We report here the elastic constant C44, Young's modulus and mean nearest-neighbour distance of 10 crystals of space group P3m1 that contain sulfur, each calculated with MACE-MPA-0+D3(BJ) in MACE 0.3.16.

```
crystal      C44 (GPa)  Young's modulus (GPa)  mean nearest-neighbour distance (Å)
Zn5HgS6             21                  70.22                               2.3460
Ga8Te3Se3S2         14                  47.64                               2.4708
SnSeS                9                  48.66                               2.6290
Cd3Hg3Se5S           9                  29.43                               2.6399
GaTlSeS              9                  39.46                               2.5367
Hf4SeS7              9                  64.35                               2.5435
GeSeS                7                  49.36                               2.4667
GaIn3Te2S2           6                  27.89                               2.6348
ZrTiSe2S2            6                  52.55                               2.5311
SiSeS                6                  56.61                               2.3569
```

At 2.6399 Å, the mean nearest-neighbour distance of Cd3Hg3Se5S is the largest in the table. That of Zn5HgS6, 2.3460 Å, is the smallest. Crystals with a larger mean nearest-neighbour distance tend to have a lower Young's modulus. Exceptions do occur. Hf4SeS7 has a larger mean nearest-neighbour distance than Ga8Te3Se3S2 (2.5435 Å against 2.4708 Å), yet its Young's modulus is higher (64.35 GPa against 47.64 GPa). Although their mean nearest-neighbour distances are almost equal, 2.5367 Å for GaTlSeS and 2.5435 Å for Hf4SeS7, the Young's moduli differ markedly: 39.46 GPa against 64.35 GPa.

Some of these crystals exist only on paper, and calculations of this kind cannot tell whether all of them can be made.